For this part of the work we calculated the Debye temperature, longitudinal speed of sound and mean nearest-neighbour distance of 7 crystals that contain arsenic, using SevenNet-0 as implemented in SevenNet, and the results are collected in the table below.

```
crystal             elastic Debye temperature (K)  longitudinal speed of sound (km/s)  mean nearest-neighbour distance (Å)
Ga5SbAs2P2 (R3m)                              264                                4.35                               2.4409
AlGa2As3 (C222_1)                             290                                4.66                               2.4805
GaAs (wurtzite)                               267                                4.32                               2.4908
Ta3Nb3As2P4 (Pmm2)                            340                                5.28                               2.5348
MgZnSn2As4 (Aem2)                             201                                3.78                               2.5420
Mg2CuAgAs2 (P-4m2)                            186                                4.04                               2.7043
Sn4As3P (Pm-3m)                               239                                3.62                               2.8853
```

Among these crystals, Sn4As3P has the largest mean nearest-neighbour distance, at 2.8853 Å, while Ga5SbAs2P2 has the smallest, at 2.4409 Å. In most cases, the crystals whose mean nearest-neighbour distance is larger are those whose longitudinal speed of sound is lower. This tendency does not hold everywhere. Ta3Nb3As2P4 has a larger mean nearest-neighbour distance than Ga5SbAs2P2 (2.5348 Å against 2.4409 Å), yet its longitudinal speed of sound of 5.28 km/s is higher than the 4.35 km/s of Ga5SbAs2P2.

These results leave open whether every one of the crystals can be produced, since some of them exist only as calculated structures.